This table collects calculated shear modulus and elastic constant C33 for 9 crystals that contain sulfur, obtained with PBE in GPAW. The mean atomic mass column is derived from the formula, not from the calculations.

```
crystal	structure	shear modulus (GPa)	C33 (GPa)	mean atomic mass (u)
ZnCdSeS	R3m	21.71	99	72
Ga3SbS4	I4/mmm	22.54	92	57
Ag3SI	R3	9.78	50	97
HfS	WC type	94.67	284	105
Hg4TeSe2S	P3m1	13.04	70	140
LiBS2	I-42d	38.74	84	20
Cd3Se2S	I-4m2	16.20	59	88
Zn2TeS	R3m	26.05	104	73
Mg3Se2S	I-4m2	17.22	60	44
```

HfS has the highest elastic constant C33 in the set, 284 GPa, while Ag3SI has the lowest elastic constant C33, 50 GPa. Crystals with a higher shear modulus tend to have a higher elastic constant C33. The tendency does not hold for LiBS2 and ZnCdSeS. Although LiBS2 has a higher shear modulus, 38.74 GPa against 21.71 GPa, its elastic constant C33 of 84 GPa is lower than the 99 GPa of ZnCdSeS.